**Point defects in crystals that contain scandium and their maximum atomic spin moment and gap between filled and empty levels**

Each row of the table is one of 12 point defects in crystals that contain scandium. The columns give the maximum atomic spin moment and gap between filled and empty levels. These are results of PBE calculations in CP2K. The crystal structures were relaxed beforehand with PBEsol.

| crystal | crystal structure | defect | max. spin moment of an atom (μB) | gap between filled and empty levels (eV) |
|---|---|---|---|---|
| Sc3AlN4 | R-3m | Hg-doped, cell of 32 atoms | 0.13 | 0.000 |
| Sc4AlN5 | R-3m | Hg-doped, cell of 40 atoms | 0.14 | 0.000 |
| ScAlCdO4 | R3m | Cd-on-Sc antisite, cell of 28 atoms | 0.15 | 0.000 |
| ScAlN2 | Cm | Cd-doped, +1.5% biaxial strain in the (10-10) plane, cell of 36 atoms | 0.26 | 0.000 |
| Sc3PO7 | R3m | 14.3% F | 0.34 | 0.084 |
| ScZnAlO4 | R3m | Ag-doped, cell of 28 atoms | 0.38 | 0.122 |
| LuScTa2O8 | P2 | Ta interstitial, cell of 25 atoms | 0.48 | 0.129 |
| ScAlO3 | R3c | 12.5% Pb | 0.54 | 0.385 |
| Y6ScAlN8 | C2/m | 6.25% C | 0.55 | 0.020 |
| ScNb2InO8 | P2 | F interstitial, cell of 25 atoms | 0.57 | 1.270 |
| Sc2CS | R3m | C vacancy, cell of 27 atoms | 0.65 | 0.000 |
| YScSi2O7 | C2 | 4.76% N | 0.90 | 1.478 |

YScSi2O7 with 4.76% N has the largest maximum atomic spin moment, with 0.90 μB. Hg-doped Sc3AlN4 has the smallest, with 0.13 μB. As a rule, a larger gap between filled and empty levels goes with a larger maximum atomic spin moment in this table. The tendency does not hold for Ag-doped ScZnAlO4 and the C vacancy in Sc2CS. The gap between filled and empty levels of Ag-doped ScZnAlO4 is 0.122 eV, that of the C vacancy in Sc2CS is 0.000 eV. The maximum atomic spin moment of Ag-doped ScZnAlO4 is 0.38 μB, that of the C vacancy in Sc2CS is 0.65 μB, so it is smaller for Ag-doped ScZnAlO4. 7 crystals in the table contain aluminium. Their mean maximum atomic spin moment is 0.31 μB. The mean for the others is 0.59 μB.